## Crystals of space group Cmc2_1: formation energy, band gap on the k-point mesh and net spin moment per atom

The table lists formation energy, band gap on the k-point mesh and net spin moment per atom for 13 crystals of space group Cmc2_1, calculated with PBE+U in VASP 6.6.1. A gap below 0.1 eV counts as zero. Whether each crystal can be synthesized is not established by these calculations, and some are known only on paper.

| crystal | formation energy (eV/atom) | gap on the k-point mesh (eV) | net moment per atom (μB) |
|---|---|---|---|
| Gd3FeO6 | -3.33 | 2.93 | 0.20 |
| Y2TiCrO7 | -3.30 | 1.07 | 0.00 |
| BaCoF4 | -3.29 | 3.45 | 0.00 |
| ScVFe2O6 | -2.40 | 2.08 | 0.00 |
| ScIn2Fe3O9 | -2.15 | 1.66 | 0.00 |
| KMn4SbO7 | -1.99 | 0.61 | 0.00 |
| Co2SiO5 | -1.89 | 1.39 | 0.00 |
| Cr3Ni2O8 | -1.77 | 0.70 | 0.15 |
| Mn2CoBiO6 | -1.66 | 0.53 | 0.40 |
| NiHg2OF4 | -1.56 | 1.01 | 0.25 |
| Eu2CdAs2 | -0.96 | 0.24 | 2.80 |
| Gd2TlP2 | -0.81 | 0.00 | 2.95 |
| Eu2Ir3Pb5 | -0.15 | 0.00 | 1.42 |

As a tendency, formation energy is higher in crystals whose net spin moment per atom is larger. The tendency does not hold for Gd3FeO6 and KMn4SbO7. Although the net spin moment per atom of Gd3FeO6 (0.20 μB) is larger than that of KMn4SbO7 (0.00 μB), its formation energy (-3.33 eV/atom) is lower than that of KMn4SbO7 (-1.99 eV/atom). Mean net spin moment per atom: 0.11 μB for the 9 crystals that contain oxygen, 1.79 μB for the rest.